# Crystals that contain phosphorus: effective hole mass, band gap and effective electron mass

The effective hole mass, band gap and effective electron mass shown here for 6 crystals that contain phosphorus were not measured but calculated, with PBEsol as implemented in VASP.

<table>
<tr><th>crystal</th><th>structure</th><th>hole mass (mₑ)</th><th>band gap (eV)</th><th>electron mass (mₑ)</th></tr>
<tr><td>BaLi4P2</td><td>I4_1/amd</td><td>2.687</td><td>1.142</td><td>0.656</td></tr>
<tr><td>Al3Ga2P4N</td><td>Cm</td><td>0.308</td><td>1.030</td><td>0.458</td></tr>
<tr><td>Al6AsP5</td><td>P3m1</td><td>0.382</td><td>1.152</td><td>0.317</td></tr>
<tr><td>Al4Bi2SbP</td><td>I-42m</td><td>0.115</td><td>0.516</td><td>0.259</td></tr>
<tr><td>AlP</td><td>Pa-3</td><td>0.302</td><td>1.050</td><td>0.207</td></tr>
<tr><td>GaIn5P6</td><td>P-4m2</td><td>0.126</td><td>0.648</td><td>0.056</td></tr>
</table>

On the whole, the band gap increased with the effective hole mass, so that crystals with a larger effective hole mass mostly had a larger band gap. A comparison of BaLi4P2 and Al6AsP5 gave a contrary result: BaLi4P2 had a larger effective hole mass (2.687 mₑ, against 0.382 mₑ for Al6AsP5), but its band gap was smaller (1.142 eV, against 1.152 eV). Among these crystals, Al4Bi2SbP had the smallest band gap (0.516 eV) and Al6AsP5 the largest (1.152 eV).